**Calculated band gap and volume per atom for crystals that contain sulfur**

For 10 crystals that contain sulfur, the band gap and volume per atom were calculated with PBE, using VASP 6.6.1. The results are collected in the table that follows.

```
crystal     structure  band gap (eV)  volume per atom (Å³)
CdPb3Te2S2     P4/mmm            0.0                30.007
Pt3Pb2TeS         R3m            0.0                23.830
NbPS             Immm            0.0                16.317
GaTlCu2S4         I-4            0.0                21.064
W2SO9          P4/mmm            0.0                13.066
SnPbTeS          C2/m            0.2                29.862
Ag3SI             R32            0.3                24.783
Li2P2Te3S3         Cm            1.2                29.355
ScInTeS2         Imm2            1.6                33.658
CsNaS          P4/nmm            2.4                31.105
```

A close match in volume per atom does not guarantee a close match in band gap. SnPbTeS and Li2P2Te3S3 lie at 29.862 Å³ and 29.355 Å³ in the one, yet at 0.2 eV and 1.2 eV in the other. Read row by row, the table suggests that the band gap mostly follows the volume per atom upward. One departure from the rule concerns CdPb3Te2S2 and Ag3SI. Although CdPb3Te2S2 has the larger volume per atom (30.007 Å³, compared with 24.783 Å³), its band gap of 0.0 eV is smaller than the 0.3 eV of Ag3SI.